Calculations with PBEsol in SIESTA supplied the band gaps shown here for 8 crystals of space group I-4m2. Relaxation of the structures had been done with r2SCAN ahead of these runs. Unlike the other columns, the mean atomic mass comes directly from the formula, not from calculation.

```
crystal    band gap (eV)  mean atomic mass (u)
SnBi2Se4             0.0                 121.8
GaPbBiTe4            0.0                 142.3
Hf4CN2               0.0                 107.7
HfCoNiSi2            0.0                  70.5
Zn4CdO5              0.4                  45.4
LaNbSi2O8            2.3                  34.7
YNbSi2O8             2.6                  30.5
ScNbSi2O8            2.8                  26.8
```

Along the series ScNbSi2O8 2.8 eV, YNbSi2O8 2.6 eV, LaNbSi2O8 2.3 eV, only one element changes, moving down its group, and the band gap falls at each step. In general, a larger band gap goes with a lower mean atomic mass in this table. Of the entries, 3 contain niobium. Their mean band gap is 2.6 eV, against 0.1 eV for the remainder.